# Table of minimum optical phonon frequency, shear modulus and formation energy, crystals that contain phosphorus

All values below are calculated results, not measurements: minimum optical phonon frequency, shear modulus and formation energy of 16 crystals that contain phosphorus, obtained with PET-OMAD-S using UPET 0.3.1.

| crystal | structure | min. optical phonon at Γ (cm⁻¹) | shear modulus (GPa) | formation energy (eV/atom) |
|---|---|---|---|---|
| NaPdPSe4 | I4/mcm | 32.34 | 10.2 | -0.421 |
| Cd3AsP | Pmm2 | 25.10 | 20.3 | 0.037 |
| Al2InSbP2 | P3m1 | 58.66 | 27.0 | -0.258 |
| AlGa2Sb2P | P3m1 | 40.66 | 28.9 | -0.148 |
| Al8In2Sb5P5 | Cm | 35.31 | 29.4 | -0.251 |
| AlIn2P3 | Imm2 | 64.99 | 32.9 | -0.320 |
| Al7SbAs5P | R3m | 35.97 | 34.5 | -0.385 |
| In5AsP2N2 | Cm | 49.94 | 34.5 | -0.024 |
| Al4As3P | I-42m | 94.12 | 37.4 | -0.464 |
| Al5As3P2 | Cm | 78.48 | 37.9 | -0.483 |
| Al7GaAs4P4 | Pmm2 | 76.47 | 38.7 | -0.475 |
| Mg6AsP3 | R-3m | -49.19 | 40.0 | -0.463 |
| Al4AsP3 | R3m | 64.37 | 40.7 | -0.529 |
| AlGa4P5 | I-4m2 | 72.30 | 44.1 | -0.434 |
| B4SbAs2P | Pmm2 | 122.91 | 100.5 | 0.010 |
| TaW2MoP4 | Cm | 132.52 | 116.8 | -0.687 |

The highest shear modulus in the table belongs to TaW2MoP4 (116.8 GPa), the lowest to NaPdPSe4 (10.2 GPa). In most cases, the crystal with the higher minimum optical phonon frequency also has the higher shear modulus. Al2InSbP2 goes against this: its minimum optical phonon frequency is higher than that of Mg6AsP3 (58.66 cm⁻¹ against -49.19 cm⁻¹), yet its shear modulus is lower (27.0 GPa against 40.0 GPa). Another case of this kind concerns Al4As3P and Al4AsP3. Of the two, Al4As3P has the higher minimum optical phonon frequency, 94.12 cm⁻¹ as opposed to 64.37 cm⁻¹, whereas its shear modulus is lower: 37.4 GPa against 40.7 GPa for Al4AsP3.

A negative phonon frequency here is the usual way of writing an imaginary one. It indicates that the structure is not stable in this form.